Rhodium-doped crystals: change in volume per atom, substitution energy and distance to the site's neighbours

The following table gives change in volume per atom, substitution energy and distance to the site's neighbours for 8 rhodium-doped crystals. The values were obtained from SevenNet-0 calculations performed with SevenNet 0.13.0.

| crystal | crystal structure | defect | change in volume (%) | substitution energy (eV) | mean distance to neighbours (Å) |
|---|---|---|---|---|---|
| GeO2 | P4_2/mnm | Rh-doped, cell of 48 atoms | 0.88 | 3.554 | 1.983 |
| ZnO | wurtzite | Rh-doped, cell of 36 atoms | 0.47 | 2.928 | 2.079 |
| Cu2ZnSnS4 | I-4 | Rh-doped, cell of 32 atoms | -0.53 | 0.985 | 2.323 |
| FeCo2Si | Heusler | Rh-doped, cell of 32 atoms | 1.41 | -0.174 | 2.516 |
| Co | Fd-3m | Rh-doped, cell of 24 atoms | 0.45 | -0.214 | 2.745 |
| EuRu4P12 | Im-3 | Rh-doped, cell of 34 atoms | 0.12 | -0.238 | 2.400 |
| RuP2 | Pnnm | Rh-doped, cell of 24 atoms | 0.25 | -0.271 | 2.403 |
| CoSn2 | I4/mcm | Rh-doped, cell of 24 atoms | 1.33 | -1.037 | 2.796 |

The distance to the site's neighbours ranges from 1.983 Å for Rh-doped GeO2 to 2.796 Å for Rh-doped CoSn2. A higher substitution energy is, for the most part, accompanied by a smaller distance to the site's neighbours. The tendency does not hold for Rh-doped FeCo2Si and Rh-doped EuRu4P12. Although Rh-doped FeCo2Si has a higher substitution energy (-0.174 eV, against -0.238 eV for Rh-doped EuRu4P12), its distance to the site's neighbours of 2.516 Å is larger than the 2.400 Å of Rh-doped EuRu4P12. Of the crystals listed, 3 contain cobalt. Their mean distance to the site's neighbours is 2.686 Å, while that of the others is 2.238 Å. Only neutral defects are treated here, and the energies assume exchange of atoms with the pure elements.